Table of computed net spin moment per atom outside the frozen 4f shells and formation energy for crystals that contain dysprosium

We report the net spin moment per atom outside the frozen 4f shells and formation energy of 7 crystals that contain dysprosium. Every value results from a calculation with PBE+U in VASP 6.6.1.

```
crystal       structure  net moment per atom, without frozen 4f (μB)  formation energy (eV/atom)
DyTmV2O6         Pmc2_1                                         0.00                       -3.31
SrDyMn4O7            C2                                         0.00                       -2.48
Dy2Mn3Sb3O14       C2/m                                         0.64                       -2.46
DyCo3B4O12          R32                                         0.00                       -2.37
DyCo3O6            Cmmm                                         0.00                       -1.89
Eu4Dy6Si17         Imm2                                         1.05                       -0.55
Eu4Dy7In9Ni4       Cmmm                                         1.19                       -0.44
```

The highest formation energy belongs to Eu4Dy7In9Ni4 (-0.44 eV/atom) and the lowest formation energy to DyTmV2O6 (-3.31 eV/atom). A larger net spin moment per atom outside the frozen 4f shells mostly goes with a higher formation energy in this set. Compared with DyCo3O6, Dy2Mn3Sb3O14 has a larger net spin moment per atom outside the frozen 4f shells (0.64 μB against 0.00 μB), yet a lower formation energy (-2.46 eV/atom against -1.89 eV/atom), contrary to the trend.